Table of band gaps for crystals of space group R3m

The values in the table are computed ones: the band gaps of 10 crystals of space group R3m, from PBE+D3(BJ) runs in VASP 6.6.1. We did not relax the structures with the same method. They had been relaxed with LDA before these calculations. The mean atomic mass is not a calculated property here. It is taken straight from the composition given by the formula. A word of caution: whether each of these crystals can be made is not something these calculations show. Some exist only on paper.

| crystal | band gap (eV) | mean atomic mass (u) |
|---|---|---|
| In2SbAs | 0.0 | 106.6 |
| SiGe2C | 0.0 | 46.3 |
| SiGeSn2 | 0.0 | 84.5 |
| InBP2 | 0.0 | 46.9 |
| AlSbAsP | 0.0 | 63.7 |
| TlBiTeSe | 0.2 | 155.0 |
| SiGe9 | 0.3 | 68.2 |
| GaBSbAs | 0.6 | 69.3 |
| AlInAsP | 1.0 | 61.9 |
| BaSrCuBrO2 | 2.4 | 66.7 |

We looked for a trend between the mean atomic mass and the band gap here and found none worth stating.